Worked example: the mean nearest-neighbour distance and minimum direct gap of crystals of space group P3m1

The table below lists the mean nearest-neighbour distance and minimum direct gap of 17 crystals of space group P3m1. All values were calculated with PBEsol in GPAW.

| crystal | mean nearest-neighbour distance (Å) | minimum direct gap (eV) |
|---|---|---|
| AlB5N6 | 1.5744 | 4.338 |
| BeSiN2 | 1.7277 | 3.735 |
| YAlO3 | 1.9657 | 3.047 |
| YScInN3 | 2.3024 | 1.983 |
| Al2GaAsP2 | 2.3891 | 1.627 |
| BeCd2S3 | 2.3064 | 1.500 |
| MgSnO2 | 2.0550 | 1.228 |
| Mg3Zn3Te5Se | 2.6404 | 0.953 |
| ZnBeHgS3 | 2.2386 | 0.932 |
| AlGa2As2P | 2.4144 | 0.919 |
| Sr3SiS | 3.0187 | 0.613 |
| Sn4TeSe4S3 | 2.6597 | 0.610 |
| Cd4Se3S | 2.5860 | 0.581 |
| CdPb2SeS2 | 2.8469 | 0.479 |
| Cd4Pb2Te3Se3 | 2.7458 | 0.418 |
| Zn2CdHgTe4 | 2.6917 | 0.329 |
| AlGaInAs3 | 2.4858 | 0.190 |

- Among these crystals, the mean nearest-neighbour distance is largest for Sr3SiS and smallest for AlB5N6, with values of 3.0187 Å and 1.5744 Å respectively.
- Broadly speaking, the minimum direct gap decreases as the mean nearest-neighbour distance increases in this set, so that a larger mean nearest-neighbour distance generally means a smaller minimum direct gap.
- The trend does not hold for Sr3SiS and AlGaInAs3. Although the mean nearest-neighbour distance of Sr3SiS is larger (3.0187 Å compared with 2.4858 Å), its minimum direct gap of 0.613 eV is larger than the 0.190 eV of AlGaInAs3.
- One more exception can be observed. Here Al2GaAsP2 shows a larger mean nearest-neighbour distance than ZnBeHgS3, with 2.3891 Å against 2.2386 Å, while the minimum direct gap of Al2GaAsP2 (1.627 eV) is larger than that of ZnBeHgS3 (0.932 eV).